For 10 crystals of space group Pa-3, the static permittivity and minimum direct gap were calculated with PBEsol using VASP, and the results are given below.

```
crystal  static relative permittivity  minimum direct gap (eV)
MgH2                            33.32                     3.27
PtP2                            22.10                     1.56
GeN2                            15.78                     2.88
SiO2                            14.60                     4.35
CdS2                            14.37                     1.37
MgSe2                           11.35                     1.75
CdO2                             9.84                     1.29
MgF2                             9.56                     6.85
MgS2                             9.24                     2.51
MgO2                             6.50                     4.00
```

Of all entries, MgF2 has the largest minimum direct gap (6.85 eV) and CdO2 the smallest (1.29 eV). Within this table, the minimum direct gap does not follow the static permittivity in any clear way.